Volume per atom and formation energy for crystals of three elements

I ran r2SCAN calculations in the unnamed code for 12 crystals of three elements, and the table gives the resulting volume per atom and formation energy. Unlike the other columns, the mean atomic mass is taken from the formula rather than from any calculation.

\begin{tabular}{lrrr}
\hline
crystal & volume per atom (Å³) & mean atomic mass (u) & formation energy (eV/atom) \\
\hline
CoNiSi2 (P2\_1) & 10.760 & 43 & -0.4491 \\
GaAgO2 (I-42d) & 13.522 & 52 & -1.3350 \\
Ni4PtSi10 (Immm) & 13.634 & 47 & -0.3527 \\
Ag6TeO6 (R-3) & 14.293 & 67 & -0.4810 \\
ZrNbSi2 (Immm) & 16.920 & 60 & -0.4483 \\
CuInS2 (R3m) & 21.245 & 61 & -0.5867 \\
AgAsSe2 (R-3m) & 21.427 & 85 & -0.0859 \\
MnAuSb (I-4m2) & 22.001 & 125 & -0.2065 \\
BaVS3 (P6\_3/mmc) & 22.414 & 57 & -1.6554 \\
LaAl2Ga2 (P-3m1) & 22.875 & 66 & -0.4079 \\
ScTlS2 (P6\_3/mmc) & 23.206 & 78 & -1.6226 \\
NaSbTe2 (R-3m) & 31.793 & 100 & -0.5356 \\
\hline
\end{tabular}

Of the crystals listed, NaSbTe2 has the largest volume per atom, at 31.793 Å³, while CoNiSi2 has the smallest, at 10.760 Å³. There is a general tendency for the volume per atom to be larger in crystals whose mean atomic mass is higher, with some departures. One departure from the trend: Ag6TeO6 has a higher mean atomic mass than BaVS3 (67 u versus 57 u), while its volume per atom is smaller (14.293 Å³ versus 22.414 Å³). For Ag6TeO6 the mean atomic mass is 67 u, and for LaAl2Ga2 it is 66 u, so the two are close. Their volumes per atom, however, are 14.293 Å³ and 22.875 Å³. Averaged over the 3 crystals that contain silicon, the volume per atom is 13.771 Å³. For the rest of the table the mean is 21.420 Å³.